The table below lists the band gap and volume per atom of 8 crystals of space group Cmcm that contain tellurium, as calculated with PBE in VASP.

| crystal | band gap (eV) | volume per atom (Å³) |
|---|---|---|
| GaIn3Te4 | 0.000 | 32.901 |
| SrHgTeO | 0.157 | 29.363 |
| MoTeO6 | 0.194 | 13.852 |
| AlIn3Te4 | 0.214 | 33.279 |
| SrCdTeO | 0.295 | 25.168 |
| SrZnTeO | 1.353 | 22.514 |
| CsYCdTe3 | 1.560 | 39.135 |
| SrMgTeO | 1.677 | 23.465 |

SrMgTeO stands at the upper end of the range, with a band gap of 1.677 eV, and GaIn3Te4 at the lower end, with 0.000 eV. The table offers no clear connection between the volume per atom of a crystal and its band gap. The series SrZnTeO 1.353 eV, SrCdTeO 0.295 eV, SrHgTeO 0.157 eV, in which one element descends its group, shows a band gap that decreases throughout.